### Minimum optical phonon frequency and phonon-limited resistivity at 300 K of crystals of space group F-43m, calculated values

The following table gives minimum optical phonon frequency and phonon-limited resistivity at 300 K for 8 crystals of space group F-43m. The values were obtained from PBEsol calculations performed with the unnamed plane-wave code.

| crystal | min. optical phonon at Γ (cm⁻¹) | resistivity from phonons at 300 K (μΩ cm) |
|---|---|---|
| TiCu4Pt | 79 | 26.53 |
| TiCu4Ru | 97 | 71.72 |
| ZrNi4Cu | 117 | 14.86 |
| TiAlIrW | 123 | 30.84 |
| TaNb2W | 163 | 9.42 |
| TaVRuW | 163 | 22.56 |
| AlCu2Ru | 174 | 8.63 |
| NbVMo2 | 219 | 5.61 |

Crystals with a higher phonon-limited resistivity at 300 K tend to have a lower minimum optical phonon frequency. The tendency does not hold for TiCu4Ru and TiCu4Pt. Although TiCu4Ru has a higher phonon-limited resistivity at 300 K (71.72 μΩ cm, against 26.53 μΩ cm for TiCu4Pt), its minimum optical phonon frequency of 97 cm⁻¹ is higher than the 79 cm⁻¹ of TiCu4Pt. The 3 crystals that contain titanium have a mean minimum optical phonon frequency of 100 cm⁻¹, compared with 167 cm⁻¹ for the rest.